Density and volume per atom across crystals with the fcc structure

Here are density and volume per atom for 9 crystals with the fcc structure. None of these are measured. They were calculated with PBE+D4 in VASP.

```
crystal	density (g/cm³)	volume per atom (Å³)
Os	22.5	14.1
Pt	21.3	15.2
Cu	9.2	11.4
Nb	8.4	18.4
Si	3.4	13.7
Sc	3.1	24.3
Al	2.8	15.9
Cs	1.9	113.7
Ca	1.6	41.8
```

The highest density in the table belongs to Os. The lowest belongs to Ca. Crystals with a higher density mostly have a smaller volume per atom. Compare Os with Cu. Os has the higher density: 22.5 g/cm³ against 9.2 g/cm³. Its volume per atom is larger, though: 14.1 Å³ against 11.4 Å³. Density is mean atomic mass divided by volume per atom. Os has the larger volume per atom, but also the heavier atoms: 190.2 u against 63.5 u for Cu. The mass wins, and Os is denser.